Here are 12 crystals of space group P2/m that contain palladium, and for each one we've got the lattice parameter b, longitudinal speed of sound, lattice parameter a and minimum optical phonon frequency, computed with EAM using LAMMPS 22 Jul 2025.

```
crystal     b (Å)  longitudinal speed of sound (km/s)  a (Å)  min. optical phonon at Γ (cm⁻¹)
Co3Ni4Pd    3.575                                 5.3   5.09                            118.3
FeCoNiPd    2.602                                 4.9   4.46                             85.7
FeCo2Pd     2.610                                 5.0   4.48                             85.3
FeCoPd2     2.665                                 5.1   4.57                             83.5
CoNiPd2     2.667                                 4.9   4.55                             83.2
CoNiPdPt    2.644                                 4.6   4.51                             77.7
CoPd2Pt     2.701                                 4.9   4.64                             76.8
Co2AgPd     2.693                                 5.0   4.63                             76.7
Fe2CoPd     2.616                                 4.9   4.48                             76.6
FeNiPd2     2.666                                 4.8   4.56                             76.1
Ni2PdPt     2.640                                 4.5   4.49                             72.7
Fe2Ni8PdPt  3.583                                 5.0   5.06                             61.9
```

Co3Ni4Pd has the largest lattice parameter a here, 5.09 Å. At the other end is FeCoNiPd, with 4.46 Å. There's a general trend here: the larger the lattice parameter b, the larger the lattice parameter a, more or less. CoNiPd2 and FeCoPd2 don't follow the trend. The lattice parameter b of CoNiPd2 is 2.667 Å, that of FeCoPd2 2.665 Å, yet CoNiPd2 has the smaller lattice parameter a: 4.55 Å against 4.57 Å.